# Calculated formation energy and lattice parameter c of crystals of space group Pmm2 that contain sulfur

Calculated with PBE+D3(BJ) in GPAW, the formation energy and lattice parameter c of 8 crystals of space group Pmm2 that contain sulfur are set out below. The mean atomic mass is not a calculated result but follows from the formula.

| crystal | mean atomic mass (u) | formation energy (eV/atom) | c (Å) |
|---|---|---|---|
| V2WMoS8 | 53.18 | −0.9792 | 5.46 |
| VW3S8 | 71.58 | −0.9685 | 5.47 |
| NbW3S8 | 75.08 | −1.0152 | 5.53 |
| TaW3S8 | 82.41 | −1.0120 | 5.53 |
| HfW2SnS8 | 76.78 | −0.7596 | 6.01 |
| NbMoSn2S8 | 56.90 | −0.5402 | 6.16 |
| NbWSn2S8 | 64.22 | −0.5276 | 6.20 |
| NbSnSe2S2 | 72.28 | −0.5527 | 6.84 |

The highest formation energy in the table belongs to NbWSn2S8, at −0.5276 eV/atom, and the lowest to NbW3S8, at −1.0152 eV/atom. Crystals with a higher formation energy tend to have a larger lattice parameter c as well. Compare V2WMoS8 with NbW3S8: the formation energy is −0.9792 eV/atom for V2WMoS8 and −1.0152 eV/atom for NbW3S8, so higher for V2WMoS8, whereas the lattice parameter c of V2WMoS8, 5.46 Å, is smaller than that of NbW3S8, 5.53 Å.